This data set lists the Debye temperature, elastic constant C33 and elastic constant C44 of 13 crystals of space group R3c, all calculated with PET-OMat-S in UPET 0.3.1.

| crystal | elastic Debye temperature (K) | C33 (GPa) | C44 (GPa) |
|---|---|---|---|
| CrCoO3 | 712.85 | 302 | 141 |
| ZnSiO3 | 806.09 | 371 | 116 |
| Zr3CN | 511.87 | 319 | 96 |
| LiTaO3 | 511.36 | 264 | 89 |
| MnSnO3 | 493.26 | 201 | 72 |
| RuBiO3 | 342.61 | 138 | 72 |
| TiInO3 | 426.98 | 128 | 52 |
| NaNbO3 | 455.60 | 171 | 33 |
| AlInS3 | 363.05 | 127 | 29 |
| Cu3PS3 | 282.31 | 51 | 20 |
| ZnSiS3 | 363.32 | 127 | 18 |
| GaInS3 | 243.20 | 103 | 8 |
| K3NbSe4 | 159.19 | 24 | 8 |

In most cases, a crystal whose elastic constant C33 is higher also has a Debye temperature that is higher, although there are exceptions. Compare RuBiO3 with ZnSiS3. Although RuBiO3 has the higher elastic constant C33 (138 GPa, against 127 GPa for ZnSiS3), its Debye temperature of 342.61 K is lower than the 363.32 K of ZnSiS3. Averaged over the 7 crystals that contain oxygen, the Debye temperature is 535.54 K. For the remaining crystals the mean is 320.49 K. The Debye temperature ranges from 159.19 K for K3NbSe4 to 806.09 K for ZnSiO3.